**Lattice parameter c and volume per atom, crystals with the rutile structure**

The lattice parameter c and volume per atom of 6 crystals with the rutile structure were calculated with vdW-DF, using SIESTA, and are given in the table.

| crystal | c (Å) | volume per atom (Å³) |
|---|---|---|
| CaF2 | 3.639 | 16.57 |
| MgH2 | 3.040 | 10.54 |
| ReO2 | 2.760 | 11.25 |
| NbO2 | 2.966 | 12.32 |
| WO2 | 2.744 | 11.56 |
| IrO2 | 3.218 | 11.20 |

Volume per atom and lattice parameter c are not clearly related here. Volume per atom is largest for CaF2 (16.57 Å³) and smallest for MgH2 (10.54 Å³).